# Crystals that contain oxygen and their mean nearest-neighbour distance, degree of spin polarisation near the Fermi level and band gap

Calculations with GPAW at the PBEsol level have now been completed for 6 crystals that contain oxygen, and the table gives their mean nearest-neighbour distance, degree of spin polarisation near the Fermi level and band gap.

```
crystal,structure,mean nearest-neighbour distance (Å),degree of spin polarisation (%),band gap (eV)
CrO2,P4_2/mnm,1.89,100.0,0.00
Fe2BiSbO6,R3,1.98,99.8,0.00
BaSrCo2O6,P-6m2,2.05,95.7,0.00
Ca2TaFeO6,P4/mmm,2.05,52.0,0.00
CaRuO3,cubic perovskite,2.09,9.1,0.00
CeRuPO,P4/nmm,2.32,59.4,0.00
```

Among these crystals, CeRuPO has the largest mean nearest-neighbour distance (2.32 Å) and CrO2 the smallest (1.89 Å). Crystals with a higher degree of spin polarisation near the Fermi level mostly have a smaller mean nearest-neighbour distance, though not in every case. Against this trend, CeRuPO has a higher degree of spin polarisation near the Fermi level than Ca2TaFeO6 (59.4 % and 52.0 %), but its mean nearest-neighbour distance of 2.32 Å is larger than the 2.05 Å of Ca2TaFeO6.

Calculations with PBEsol tend to give band gaps below the measured ones.